### Crystals that contain arsenic and their calculated band gaps

In the table below are the band gaps of 12 crystals that contain arsenic. These values were not taken from elsewhere but calculated by us with HSE06 in VASP 6.6.1. All calculations start from structures that had previously been relaxed with PBEsol. Unlike the other columns, the mean atomic mass was not calculated but taken from the formula of each crystal.

```
crystal,mean atomic mass (u),band gap (eV)
SiGe3As4O2 (P1),58,1.14
SrVNiAs2 (I-4m2),69,0.00
Al3Sb3AsP5 (P3m1),56,0.00
AlIn2As3 (P3m1),80,1.12
In6SbAs2P3 (P-4m2),88,0.68
Sr3BiAs (Pm-3m),109,0.21
Al2InAs2N (I-4m2),55,0.42
RuAsP (Pmn2_1),69,1.02
Al2InAs3 (I-4m2),66,1.90
CdGeAsP (P1),73,0.00
CdAs (Pbca),94,0.71
In3Sb2As (P3m1),110,0.00
```

The band gap and the mean atomic mass do not appear to be connected in any clear way for these crystals.